We calculate the effective hole mass, band gap and effective electron mass of 12 crystals of three elements. We use PBE and run the calculations in Quantum ESPRESSO. The table below shows the results. The geometries are those relaxed with LDA, not with the method used for the values. Mean atomic mass is a property of the formula. It is not an output of the calculations.

```
crystal	structure	hole mass (mₑ)	band gap (eV)	electron mass (mₑ)	mean atomic mass (u)
Li5AgCl6	C2/m	1.7	3.81	0.556	30
Ga2AsP	P3m1	0.2	1.17	0.156	61
Sc2CdS4	Ama2	0.6	1.81	1.215	47
ScAlN2	R-3m	0.5	0.49	0.344	25
LiBeAs	P4/nmm	0.3	0.96	0.308	30
ZrHf3O8	C2/m	2.0	3.96	0.788	63
Ca4P2O	I4/mmm	0.5	1.15	0.279	34
Ga5As3P2	I-4m2	0.2	1.17	0.082	64
Al5GaN6	P31m	0.7	3.93	0.298	24
TiRuO3	R3c	0.5	0.32	0.974	39
InAlN2	P3m1	0.4	1.04	0.157	42
Sc2ZnO4	spinel	1.0	3.16	0.465	31
```

As a rule, a larger effective hole mass comes with a larger effective electron mass. The rule is a tendency, not a law. An exception is Li5AgCl6 against Sc2CdS4: Li5AgCl6 has the larger effective hole mass of the two (1.7 mₑ against 0.6 mₑ), yet its effective electron mass of 0.556 mₑ is smaller than that of Sc2CdS4 (1.215 mₑ).

Al5GaN6 and TiRuO3 also break the trend. Al5GaN6 has the larger effective hole mass, 0.7 mₑ against 0.5 mₑ. Yet its effective electron mass is smaller than that of TiRuO3, 0.298 mₑ against 0.974 mₑ. At the top of the effective electron mass scale stands Sc2CdS4, with 1.215 mₑ. At the bottom stands Ga5As3P2, with 0.082 mₑ. The mean effective electron mass is 0.172 mₑ for the 3 crystals that contain phosphorus and 0.567 mₑ for all others.